**Table of calculated electron affinity and minimum direct gap: films that contain silicon**

The values in this table come from PBE+rVV10L calculations in VASP and cover the electron affinity and minimum direct gap of 6 films that contain silicon. All calculations use structures relaxed beforehand with PBE.

```
crystal,crystal structure,film,electron affinity (eV),minimum direct gap (eV)
Si3Ge4C(11-20),P3m1,9.5 Å,4.487,0.298
ZrSiO4(001),I4_1/a,8.0 Å,3.396,4.088
SiGe(110),zinc blende,"15.8 Å, H-capped",3.607,0.875
SiC(10-10),wurtzite,"10.7 Å, H-capped",2.255,2.968
Si2Ge(010),Imm2,"17.7 Å, H-capped",3.792,0.811
SnGeSiC(11-20),P3m1,7.5 Å,4.440,0.148
```

Crystals with a larger minimum direct gap mostly have a smaller electron affinity. Si3Ge4C(11-20) departs from this tendency: its minimum direct gap is larger than that of SnGeSiC(11-20) (0.298 eV against 0.148 eV), yet its electron affinity is larger (4.487 eV against 4.440 eV). SiC(10-10) marks the lower end of the electron affinity values with 2.255 eV, and Si3Ge4C(11-20) the upper end with 4.487 eV.